**Calculated band gap, mean nearest-neighbour distance and net spin moment per atom of sheets that contain phosphorus**

Each of the 6 sheets that contain phosphorus in the table was calculated with PBEsol using CP2K 2026.2, and the columns give their band gap, mean nearest-neighbour distance and net spin moment per atom.

```
crystal    band gap (eV)  mean nearest-neighbour distance (Å)  net moment per atom (μB)
Mn2P2SeS5           0.00                                2.164                     0.989
MnPS3               0.00                                2.149                     0.990
MnPSeS2             0.00                                2.183                     0.987
Mn2P2Se5S           0.00                                2.259                     0.978
MnPSe3              0.00                                2.321                     0.918
Mn2AsPS6            0.16                                2.192                     0.403
```

The largest mean nearest-neighbour distance in the table belongs to MnPSe3 (2.321 Å), the smallest to MnPS3 (2.149 Å). As a rule, though not always, a crystal with a larger mean nearest-neighbour distance has a smaller net spin moment per atom. Mn2P2Se5S and Mn2AsPS6 show that the rule can fail. The mean nearest-neighbour distance is larger for Mn2P2Se5S (2.259 Å) than for Mn2AsPS6 (2.192 Å), whereas the net spin moment per atom is larger for Mn2P2Se5S (0.978 μB) than for Mn2AsPS6 (0.403 μB).